**Crystals of four elements: densities of states near the Fermi level**

The densities of states near the Fermi level given here for 11 crystals of four elements are computed values. They come from r2SCAN+rVV10 calculations carried out with VASP. The crystal structures were relaxed beforehand with PBE. Unlike the other columns, the mean atomic mass is not computed. It is fixed by the composition.

| crystal | DOS within 0.2 eV of the Fermi level (states/eV per atom) | mean atomic mass (u) |
|---|---|---|
| Ba3Hf3Al2N2 (P-4m2) | 0.623 | 102.94 |
| TiSnAs2Te2 (Imm2) | 0.544 | 95.27 |
| GaIn2Sb2N (Imm2) | 0.390 | 92.81 |
| TiSnAs2Se2 (Imm2) | 0.639 | 79.06 |
| HfNbPb2O6 (P4/mmm) | 0.387 | 78.18 |
| Ni3Pd2PtSi3 (Pm) | 0.225 | 74.25 |
| CdNi2Cu2Ge (P-6m2) | 0.495 | 71.59 |
| Ba2FeMoO6 (Fm-3m) | 0.192 | 52.24 |
| Si4SnPbC4 (Imm2) | 0.156 | 48.63 |
| Si2GeSnP4 (I-4) | 0.316 | 46.43 |
| CoNiRuSi6 (P3m1) | 0.334 | 43.02 |

Of all crystals listed, TiSnAs2Se2 has the highest density of states near the Fermi level (0.639 states/eV per atom). Si4SnPbC4 has the lowest density of states near the Fermi level (0.156 states/eV per atom). In this table, mean atomic mass and density of states near the Fermi level mostly rise together. A few crystals may depart from this. The trend does not hold for Ba2FeMoO6 and CoNiRuSi6. Ba2FeMoO6 has a higher mean atomic mass than CoNiRuSi6 (52.24 u and 43.02 u). Its density of states near the Fermi level of 0.192 states/eV per atom is still lower than the 0.334 states/eV per atom of CoNiRuSi6. TiSnAs2Te2 and TiSnAs2Se2 likewise depart from the tendency. Of the two, TiSnAs2Te2 has the higher mean atomic mass (95.27 u against 79.06 u). Its density of states near the Fermi level (0.544 states/eV per atom) is still lower than that of TiSnAs2Se2 (0.639 states/eV per atom). The mean density of states near the Fermi level is 0.258 states/eV per atom for the 4 crystals that contain silicon. It is 0.467 states/eV per atom for all other crystals listed. In mean atomic mass, TiSnAs2Se2 and HfNbPb2O6 are almost the same, with 79.06 u and 78.18 u. In density of states near the Fermi level, they differ markedly, with 0.639 states/eV per atom and 0.387 states/eV per atom.

Some of these crystals exist only on paper. Calculations of this kind do not show whether all of them can be made.